For 8 crystals that contain zinc, mean nearest-neighbour distance and maximum zone-centre phonon frequency without LO shift were calculated with revPBE+D3, using SIESTA. Unlike the other columns, mean atomic mass needs no calculation beyond the formula.

| crystal | structure | mean nearest-neighbour distance (Å) | max. phonon at Γ, no LO shift (cm⁻¹) | mean atomic mass (u) |
|---|---|---|---|---|
| Zn2CdTe3 | C222_1 | 2.69 | 196.1 | 104.3 |
| ZnSe | wurtzite | 2.47 | 226.0 | 72.2 |
| Zn2SeS | P-4m2 | 2.36 | 313.8 | 60.4 |
| MgZn2Te2Se | P3m1 | 2.61 | 325.4 | 81.5 |
| Zn3TeSeS | P3m1 | 2.42 | 340.3 | 72.5 |
| ZnS | wurtzite | 2.34 | 349.2 | 48.7 |
| ZnO | wurtzite | 2.00 | 519.5 | 40.7 |
| MgZnO2 | Pmn2_1 | 2.00 | 534.0 | 30.4 |

Of all crystals here, MgZnO2 has the highest maximum zone-centre phonon frequency without LO shift and Zn2CdTe3 the lowest. A smaller mean nearest-neighbour distance is mostly found in crystals whose maximum zone-centre phonon frequency without LO shift is higher. An exception: MgZn2Te2Se has a higher maximum zone-centre phonon frequency without LO shift than ZnSe (325.4 cm⁻¹ against 226.0 cm⁻¹), while its mean nearest-neighbour distance is larger (2.61 Å against 2.47 Å). Going down the group, the maximum zone-centre phonon frequency without LO shift decreases at every step: ZnO 519.5 cm⁻¹, ZnS 349.2 cm⁻¹, ZnSe 226.0 cm⁻¹.